Table of effective electron mass, band gap and formation energy for crystals that contain chlorine

Calculated effective electron mass, band gap and formation energy are given for 14 crystals that contain chlorine. The calculations used PBEsol and were run in VASP. Unlike the other columns, the mean atomic mass is obtained from the formula and not computed.

<table>
<tr><th>crystal</th><th>structure</th><th>electron mass (mₑ)</th><th>band gap (eV)</th><th>formation energy (eV/atom)</th><th>mean atomic mass (u)</th></tr>
<tr><td>RbGeCl3</td><td>P2_1/m</td><td>1.000</td><td>3.5</td><td>−1.352</td><td>52.9</td></tr>
<tr><td>Rb4ZnHgCl8</td><td>Pm</td><td>0.761</td><td>3.1</td><td>−1.561</td><td>63.7</td></tr>
<tr><td>BaHfCl2O2</td><td>P4mm</td><td>0.757</td><td>2.0</td><td>−2.699</td><td>69.8</td></tr>
<tr><td>Li2HSCl</td><td>Imma</td><td>0.590</td><td>3.7</td><td>−1.178</td><td>16.5</td></tr>
<tr><td>KYCd2Cl8</td><td>Cm</td><td>0.516</td><td>3.0</td><td>−1.575</td><td>53.0</td></tr>
<tr><td>MgCdCl4</td><td>I-4</td><td>0.488</td><td>4.0</td><td>−1.421</td><td>46.4</td></tr>
<tr><td>Li2H4BrClO2</td><td>P2_1/m</td><td>0.413</td><td>5.0</td><td>−1.398</td><td>16.5</td></tr>
<tr><td>K2BrCl</td><td>R-3m</td><td>0.400</td><td>4.5</td><td>−1.914</td><td>48.4</td></tr>
<tr><td>KAgCl2</td><td>Cm</td><td>0.399</td><td>2.0</td><td>−1.094</td><td>54.5</td></tr>
<tr><td>Rb3AgCl4</td><td>Pm-3m</td><td>0.388</td><td>1.8</td><td>−1.474</td><td>63.3</td></tr>
<tr><td>Na6I5Cl</td><td>C2/m</td><td>0.282</td><td>3.5</td><td>−1.469</td><td>67.3</td></tr>
<tr><td>AgCl</td><td>wurtzite</td><td>0.261</td><td>1.0</td><td>−0.401</td><td>71.7</td></tr>
<tr><td>CuCl</td><td>zinc blende</td><td>0.203</td><td>0.6</td><td>−0.416</td><td>49.5</td></tr>
<tr><td>Cs2Ge2I3Cl3</td><td>P-4m2</td><td>0.103</td><td>0.3</td><td>−1.158</td><td>89.8</td></tr>
</table>

The mean atomic mass and the band gap broadly move in opposite directions: a higher mean atomic mass usually comes with a smaller band gap. The tendency does not hold for Na6I5Cl compared with CuCl. With a higher mean atomic mass (67.3 u, against 49.5 u for CuCl), Na6I5Cl has a larger band gap, 3.5 eV against 0.6 eV. A mean band gap of 1.6 eV is found for the 3 crystals that contain silver, and one of 3.0 eV for the rest. In this table the band gap is largest for Li2H4BrClO2 and smallest for Cs2Ge2I3Cl3, with values of 5.0 eV and 0.3 eV.